## Calculated volume per atom and band gap for crystals of space group Immm that contain oxygen

In this exercise we look at 15 crystals of space group Immm that contain oxygen. Their volume per atom and band gap were calculated with PBE, using CP2K, and are listed in the table.

```
crystal,volume per atom (Å³),band gap (eV)
BaY2CuO5,14.203,0.00
Zr2NbO6,10.933,0.00
La3Mo2N3O4,13.894,0.00
TiIr2WO8,11.008,0.00
HfNb3O8,12.265,0.00
Cd2CuO3,12.740,0.00
HfTa3O8,12.005,0.00
Sr2PdO3,15.778,0.16
La3Ti2N3O4,13.566,0.92
TiSi3O8,8.728,1.69
Hf2TiO6,10.299,1.71
RbO,23.494,1.74
Sc2TaNbO8,12.072,2.14
Lu2TaNbO8,13.027,2.22
Hf3SiO8,11.377,2.75
```

Take HfNb3O8 (volume per atom 12.265 Å³, band gap 0.00 eV) and Sc2TaNbO8 (volume per atom 12.072 Å³, band gap 2.14 eV): nearly the same volume per atom, but clearly different band gap. No clear connection between volume per atom and band gap appears among the crystals listed.